I ran MACE-MPA-0+D3(BJ) calculations in MACE 0.3.16 for 9 crystals that contain molybdenum, and the table gives the resulting density and volume per atom. The mean atomic mass is not a result of the calculations. It follows directly from the formula.

| crystal | structure | density (g/cm³) | mean atomic mass (u) | volume per atom (Å³) |
|---|---|---|---|---|
| MgMoH2O5 | P-1 | 3.1 | 22.47 | 12.137 |
| W3MoSe6S2 | Pm | 8.2 | 98.78 | 20.049 |
| WMoTeS3 | P3m1 | 7.3 | 83.93 | 19.208 |
| Cr2MoSi6 | C222 | 5.6 | 40.94 | 12.209 |
| Mo2SeS3 | P2/m | 5.5 | 61.18 | 18.322 |
| W2Mo2SeS7 | Pm | 6.6 | 71.91 | 18.037 |
| W2Mo2Se5S3 | Pm | 7.4 | 87.55 | 19.624 |
| WMo3Se4S4 | P3m1 | 6.7 | 76.32 | 19.006 |
| Mo2TeSe2S | P3m1 | 6.9 | 84.92 | 20.545 |

The largest volume per atom in the table belongs to Mo2TeSe2S (20.545 Å³), and the smallest to MgMoH2O5 (12.137 Å³). As a rule, though not without exceptions, a higher mean atomic mass goes together with a larger volume per atom in this table.

This does not hold for W3MoSe6S2 and Mo2TeSe2S. Although the mean atomic mass of W3MoSe6S2 is higher (98.78 u compared with 84.92 u), its volume per atom is smaller (20.049 Å³ compared with 20.545 Å³). A mean volume per atom of 19.264 Å³ is found for the 6 crystals that contain selenium, compared with 14.518 Å³ for the remainder.